**Computed minimum direct gaps of crystals of three elements**

This log entry collects the minimum direct gaps of 18 crystals of three elements, calculated at the MS2 level in VASP 6.6.1. The geometries used here come from an earlier relaxation with PBEsol. Mean atomic mass comes from the chemical formula, not from the calculations.

```
crystal            mean atomic mass (u)  minimum direct gap (eV)
Si2CO6 (C222)                      18.2                      6.5
MnCO3 (R-3c)                       23.0                      3.0
ZnCO3 (R-3c)                       25.1                      4.9
YAl5N6 (P2/m)                      25.7                      2.2
SiGeO4 (Imm2)                      27.5                      4.6
NaTcO4 (I4_1/a)                    30.7                      3.1
SnSiO4 (Imm2)                      35.1                      3.1
RbTcO4 (I4_1/a)                    41.1                      3.8
AlAgO2 (P6_3/mmc)                  41.7                      2.9
Zn2NCl (P3m1)                      45.1                      0.2
InOF (R-3m)                        49.9                      2.1
GaInN2 (Cm)                        53.1                      0.6
ScAgS2 (R3m)                       54.2                      2.3
ZnSnP2 (I-42d)                     61.5                      1.3
CaSc2Sn2 (P4mm)                    73.5                      0.4
ZnPb3S4 (R-3m)                    101.9                      0.5
Os4Si3Ge (R3)                     114.7                      0.6
CdPbSe2 (Cm)                      119.4                      1.3
```

On the whole, minimum direct gap and mean atomic mass move in opposite directions. Where the minimum direct gap is larger, the mean atomic mass is mostly lower. Not every pair follows the tendency. The minimum direct gap of CdPbSe2 is larger than that of Zn2NCl (1.3 eV versus 0.2 eV), while its mean atomic mass of 119.4 u is higher than the 45.1 u of Zn2NCl.

Those that contain carbon, 3 in number, average a minimum direct gap of 4.8 eV. For the other crystals the mean is 1.9 eV. At the top of the range sits Si2CO6, with a minimum direct gap of 6.5 eV. Zn2NCl is at the bottom with 0.2 eV.